**Mean nearest-neighbour distance, density and formation energy of crystals that contain nickel**

The table collects PBE results from CP2K for the mean nearest-neighbour distance, density and formation energy of 9 crystals that contain nickel. The results do not reveal which of these crystals can be produced. Several of them remain purely theoretical.

```
crystal        structure  mean nearest-neighbour distance (Å)  density (g/cm³)  formation energy (eV/atom)
NiAu2O4           I4_1/a                                 1.93            9.956                     −0.2511
NiSi2          CdI2 type                                 2.37            4.958                     −0.0984
HfNi2MoSi8          P2/m                                 2.38            5.640                     −0.2162
NiCu2           fluorite                                 2.38            7.410                      0.4465
Ni3PdPt2SiGe2         Pm                                 2.39           11.241                     −0.4125
NiPd2RuGe2         P-4m2                                 2.47            9.598                     −0.2676
Zr2NbNiSi4            Pm                                 2.50            5.803                     −0.5884
SrNi2Ge2          I4/mmm                                 2.58            6.284                     −0.4625
SrNi2As2          P4/nmm                                 2.60            6.665                     −0.6256
```

In most cases, the crystal with the larger mean nearest-neighbour distance has the lower formation energy. The tendency does not hold for NiCu2 and NiAu2O4. With a mean nearest-neighbour distance of 2.38 Å, NiCu2 exceeds NiAu2O4 (1.93 Å) in this respect, but its formation energy of 0.4465 eV/atom is higher than that of NiAu2O4, which is −0.2511 eV/atom.